**Crystals that contain tin: density of states near the Fermi level and net spin moment per atom**

The following table gathers calculated density of states near the Fermi level and net spin moment per atom for 7 crystals that contain tin. The calculations were performed in GPAW at the PBE level. All structures had been relaxed beforehand at the PBEsol level.

| crystal | DOS within 0.2 eV of the Fermi level (states/eV per atom) | net moment per atom (μB) |
|---|---|---|
| Mn3Co3Sn2 (P4mm) | 1.08 | 1.33 |
| Co3NiSn2 (Amm2) | 1.19 | 0.44 |
| FeCo2Sn3 (Cmmm) | 1.01 | 0.29 |
| VSnS4 (Cmmm) | 0.37 | 0.18 |
| CoCuAgSn (F-43m) | 0.67 | 0.17 |
| CuSnF6 (R-3) | 0.51 | 0.12 |
| TaRuSn2O6 (Fm-3m) | 0.37 | 0.07 |

There is a general tendency for the net spin moment per atom to be larger in those crystals whose density of states near the Fermi level is higher. Compare CuSnF6 with VSnS4: the density of states near the Fermi level is higher for CuSnF6 (0.51 states/eV per atom, against 0.37 states/eV per atom), whereas the net spin moment per atom is smaller (0.12 μB, against 0.18 μB).